Crystals that contain sodium: band gap, volume per atom and density

For 9 crystals that contain sodium, the band gap, volume per atom and density were calculated with LDA, using the unnamed plane-wave code, and the results are collected in the following table.

```
crystal,structure,band gap (eV),volume per atom (Å³),density (g/cm³)
NaH,rock salt,3.55,12.90,1.5
NaAl,CsCl type,0.00,21.77,1.9
NaHF2,R-3m,6.90,10.98,2.3
NaCl,rock salt,5.07,20.40,2.4
NaF,rock salt,6.46,11.41,3.1
Na3Hg,I4/mmm,0.00,25.19,4.4
Cs2NaAlF6,R-3m,7.27,15.12,4.7
Na2Au,I4/mcm,0.00,23.10,5.8
NaHg2,P6/mmm,0.00,21.93,10.7
```

A mean band gap of 6.88 eV is found for the 3 crystals that contain fluorine, compared with 1.44 eV for the rest. In general, a larger volume per atom goes together with a smaller band gap. Not every pair follows this pattern. For Cs2NaAlF6 the volume per atom is 15.12 Å³ and for NaF it is 11.41 Å³, so Cs2NaAlF6 has the larger volume per atom, yet the band gap of Cs2NaAlF6, 7.27 eV, is larger than the 6.46 eV of NaF.

It is usual for LDA to give band gaps that are smaller than those measured.